# Poisson's ratio, formation energy and shear modulus: crystals of space group C2/m that contain aluminium

We calculated the Poisson's ratio, formation energy and shear modulus of 10 crystals of space group C2/m that contain aluminium with MACE-MPA-0, using MACE 0.3.16. The table collects the results.

```
crystal     Poisson's ratio  formation energy (eV/atom)  shear modulus (GPa)
Ta3AlC4                0.28                     −0.3794                  167
ScAl6GaN8              0.23                     −1.1260                  152
AlGa4N5                0.26                     −0.2618                  122
Ta2NbAl9               0.21                     −0.3740                  117
Mg2Al3GaO8             0.26                     −2.8744                  108
HfNbAl4C6              0.31                      0.0651                   73
TiTaAl2                0.31                     −0.3278                   67
GdAlO3                 0.31                     −3.3658                   62
La4AlCuO8              0.32                     −3.0762                   51
ZrAl5C6                0.36                      0.2873                   50
```

Crystals with a higher shear modulus mostly have a lower Poisson's ratio. Ta3AlC4 and Ta2NbAl9 go against this. Ta3AlC4 has the higher shear modulus, 167 GPa to 117 GPa, while its Poisson's ratio of 0.28 is higher than the 0.21 of Ta2NbAl9. Not all of these crystals are necessarily makeable, and the calculations do not show which are. Some exist only on paper.